## Point defects in crystals that contain silicon: distance to the site's neighbours and maximum atomic spin moment

The table below lists distance to the site's neighbours and maximum atomic spin moment for 10 point defects in crystals that contain silicon, all calculated with LDA in VASP 6.6.1.

```json
[
  {"crystal": "WSi2", "crystal structure": "I4/mmm", "defect": "25% Cr", "mean distance to neighbours (Å)": 2.6088, "max. spin moment of an atom (μB)": 1.4},
  {"crystal": "Fe3Si", "crystal structure": "Fm-3m", "defect": "As-doped, cell of 32 atoms", "mean distance to neighbours (Å)": 2.3819, "max. spin moment of an atom (μB)": 2.3},
  {"crystal": "Ag2SiTeO6", "crystal structure": "R3", "defect": "Bi-doped, cell of 40 atoms", "mean distance to neighbours (Å)": 2.3038, "max. spin moment of an atom (μB)": 0.1},
  {"crystal": "Fe5SiB2", "crystal structure": "I4/mcm", "defect": "10% Mn", "mean distance to neighbours (Å)": 2.1612, "max. spin moment of an atom (μB)": 1.3},
  {"crystal": "Mg2SiGeO6", "crystal structure": "R3", "defect": "Ga-doped, cell of 40 atoms", "mean distance to neighbours (Å)": 1.9579, "max. spin moment of an atom (μB)": 0.1},
  {"crystal": "Si2GeO6", "crystal structure": "C2", "defect": "Ga-doped, cell of 36 atoms", "mean distance to neighbours (Å)": 1.8057, "max. spin moment of an atom (μB)": 0.1},
  {"crystal": "Fe2SiO4", "crystal structure": "spinel", "defect": "Al-doped, cell of 28 atoms", "mean distance to neighbours (Å)": 1.7667, "max. spin moment of an atom (μB)": 3.6},
  {"crystal": "Si2CO6", "crystal structure": "C2", "defect": "Al-doped, cell of 36 atoms", "mean distance to neighbours (Å)": 1.7082, "max. spin moment of an atom (μB)": 0.1},
  {"crystal": "SnSiO4", "crystal structure": "Pc", "defect": "B-doped, cell of 24 atoms", "mean distance to neighbours (Å)": 1.4702, "max. spin moment of an atom (μB)": 0.4},
  {"crystal": "SiO2", "crystal structure": "P3_221", "defect": "B-doped, cell of 27 atoms", "mean distance to neighbours (Å)": 1.4551, "max. spin moment of an atom (μB)": 0.2}
]
```

The distance to the site's neighbours gives little guide to the maximum atomic spin moment here. In this set the distance to the site's neighbours is largest for WSi2 with 25% Cr (2.6088 Å) and smallest for B-doped SiO2 (1.4551 Å). Split by whether they contain oxygen, the crystals give mean distances to the site's neighbours of 1.7811 Å for the 7 that do and 2.3840 Å for the others.